**Mean nearest-neighbour distance and lattice parameter c of crystals of space group P31m that contain arsenic**

The table below lists mean nearest-neighbour distance and lattice parameter c for 15 crystals of space group P31m that contain arsenic, all calculated with GFN1-xTB in tblite.

```
crystal      mean nearest-neighbour distance (Å)  c (Å)
B6AsN5                                     1.627   4.45
B6As5N                                     1.852   5.29
Al6As3P2N                                  2.223   6.22
Ga6As3P2N                                  2.307   6.41
Al5GaAs3P3                                 2.392   6.46
Al6SbAs3P2                                 2.392   6.51
Al6AsP5                                    2.396   6.44
Al2Ga3InAs6                                2.437   6.66
In6As3P2N                                  2.447   6.84
Ga5InAs3P3                                 2.449   6.66
In6As5N                                    2.456   6.86
Ga5InAs6                                   2.484   6.73
Ga5SbAs6                                   2.494   6.59
In6SbAs2P3                                 2.606   7.09
In6SbAs3P2                                 2.615   7.11
```

Of the crystals listed, In6SbAs3P2 has the largest lattice parameter c, 7.11 Å, and B6AsN5 the smallest, 4.45 Å. The mean nearest-neighbour distance and the lattice parameter c mostly rise together in this table.

Against the trend, Ga5SbAs6 combines a larger mean nearest-neighbour distance than In6As3P2N (2.494 Å versus 2.447 Å) with a smaller lattice parameter c (6.59 Å versus 6.84 Å). With each step down the group, the lattice parameter c increases: Al6As3P2N 6.22 Å, Ga6As3P2N 6.41 Å, In6As3P2N 6.84 Å. The 7 crystals that contain indium have a mean lattice parameter c of 6.85 Å. The others average 6.05 Å.